Calculated density and volume per atom of 8 crystals with the half-Heusler structure. Method PET-OMat-S, program UPET 0.3.1. Mean atomic mass follows from the formula, not from the calculations.

```
crystal,density (g/cm³),mean atomic mass (u),volume per atom (Å³)
LaNiBi,8.842,136,25.5
InPtSn,10.406,143,22.8
YNiBi,8.675,119,22.8
LuNiBi,11.222,148,21.8
ScNiBi,8.506,104,20.3
MgZnSi,3.437,39,19.0
LiGaSi,3.428,35,16.9
AlCoNi,5.868,48,13.6
```

On the whole, the higher the density, the larger the volume per atom. Against the trend, LuNiBi has a higher density than LaNiBi, 11.222 g/cm³ against 8.842 g/cm³, while its volume per atom of 21.8 Å³ is smaller than the 25.5 Å³ of LaNiBi. Density follows from mean atomic mass (u) over volume per atom (Å³), times 1.6605 for g/cm³. Of all entries, LaNiBi has the largest volume per atom and AlCoNi the smallest volume per atom, with 25.5 Å³ and 13.6 Å³.